Values of density of states near the Fermi level, Fermi velocity and volume per atom for 10 crystals that contain copper. They were calculated in the unnamed plane-wave code with r2SCAN+SOC.

| crystal | structure | DOS within 0.2 eV of the Fermi level (states/eV per atom) | mean Fermi velocity (×10⁵ m/s) | volume per atom (Å³) |
|---|---|---|---|---|
| CuAu | P4/mmm | 0.31 | 10.68 | 14.4 |
| AlCu | CsCl type | 0.29 | 9.12 | 12.9 |
| Cu3Pt | Fm-3m | 0.31 | 7.30 | 12.5 |
| Al2CuIr | P4/mmm | 0.25 | 6.97 | 13.2 |
| Cu3Pd | Cu3Au type | 0.35 | 6.72 | 12.4 |
| CuMo | P4/mmm | 0.68 | 5.87 | 13.6 |
| Ga2CuIr | P4/mmm | 0.35 | 4.66 | 13.6 |
| In2CuIr | P4/mmm | 0.51 | 4.35 | 16.8 |
| La2CuAg | P4/mmm | 0.89 | 4.22 | 25.9 |
| HfTaCu2 | P-6m2 | 0.80 | 2.93 | 16.0 |

Density of states near the Fermi level and volume per atom tend to rise together. Where the density of states near the Fermi level is higher, the volume per atom is mostly larger. Compare Cu3Pd with Al2CuIr. Cu3Pd has the higher density of states near the Fermi level (0.35 states/eV per atom against 0.25 states/eV per atom), but its volume per atom is smaller (12.4 Å³ against 13.2 Å³). The volume per atom of La2CuAg is 25.9 Å³, the largest here. The volume per atom of Cu3Pd is 12.4 Å³, the smallest here.